Here we look at 16 crystals of three elements. Their formation energy, density of states near the Fermi level, mean nearest-neighbour distance and Fermi velocity were calculated with optB86b-vdW in VASP and are given in the table.

```
crystal	structure	formation energy (eV/atom)	DOS within 0.2 eV of the Fermi level (states/eV per atom)	mean nearest-neighbour distance (Å)	mean Fermi velocity (×10⁵ m/s)
Li2CdIr	F-43m	-0.05	0.35	2.72	5.27
Li2GaIr	F-43m	-0.41	0.29	2.58	8.16
Hf2GaC	R-3m	-0.81	0.28	2.43	6.09
MgNiBi	half-Heusler	-0.22	0.49	2.69	6.62
TaWMo2	P2/m	-0.09	0.41	2.75	7.47
TaWC2	P4/mmm	-0.23	0.41	2.20	8.21
Li2InIr	F-43m	-0.26	0.32	2.72	7.77
AlGaCu	half-Heusler	-0.14	0.29	2.49	11.56
ZnGaCu2	P4/mmm	-0.07	0.25	2.60	11.64
AlGaAu	half-Heusler	-0.32	0.30	2.62	11.22
NbVN2	P-6m2	-1.28	0.30	2.11	3.15
NbVC	P3m1	-0.45	0.58	2.09	2.31
AlGaCo	half-Heusler	-0.25	0.65	2.43	5.64
HfMoGe	I4mm	-0.31	0.43	2.76	3.12
VWC2	Pmm2	-0.18	0.76	2.15	2.89
VGe2Pb	P4/mmm	0.49	0.55	2.62	4.30
```

The Fermi velocity and the density of states near the Fermi level mostly move in opposite directions here. MgNiBi and NbVN2 go against this. Although MgNiBi has the higher Fermi velocity of the two, 6.62 ×10⁵ m/s against 3.15 ×10⁵ m/s, its density of states near the Fermi level is higher, 0.49 states/eV per atom against 0.30 states/eV per atom. We find a further case in TaWC2 and Hf2GaC. With 8.21 ×10⁵ m/s, the Fermi velocity of TaWC2 is higher than the 6.09 ×10⁵ m/s of Hf2GaC, yet the density of states near the Fermi level of TaWC2, 0.41 states/eV per atom, is higher than that of Hf2GaC, 0.28 states/eV per atom. The density of states near the Fermi level spans from 0.25 states/eV per atom for ZnGaCu2 to 0.76 states/eV per atom for VWC2.